### Calculated maximum gap near the Fermi level and outward shift of the neighbours of point defects in crystals that contain antimony

The following table contains calculated maximum gap near the Fermi level and outward shift of the neighbours for 7 point defects in crystals that contain antimony. The calculations were done with r2SCAN in GPAW 26.7.0.

| crystal | crystal structure | defect | max. gap near the Fermi level (eV) | mean outward shift of neighbours (Å) |
|---|---|---|---|---|
| Al2SbAs | R3m | Al vacancy (next to 3 As and 1 Sb), cell of 27 atoms | 1.277 | -0.108 |
| Al6SbAs4P | C222 | Al vacancy (next to 4 As), cell of 23 atoms | 1.164 | 0.032 |
| NbFeSb | half-Heusler | Sb-on-Nb antisite, cell of 24 atoms | 0.788 | 0.021 |
| GeSb2Te2Se2 | – | Te vacancy (3-fold site), sheet, cell of 27 atoms | 0.655 | -0.166 |
| AlGa2Sb3 | Pm | Al vacancy (site 2 of 2), cell of 23 atoms | 0.471 | -0.194 |
| LuScNi2Sb2 | R3m | Lu vacancy, cell of 23 atoms | 0.336 | -0.017 |
| LuNiSb | half-Heusler | Lu vacancy, cell of 23 atoms | 0.298 | -0.017 |

Within this set, the outward shift of the neighbours and the maximum gap near the Fermi level vary without any evident connection.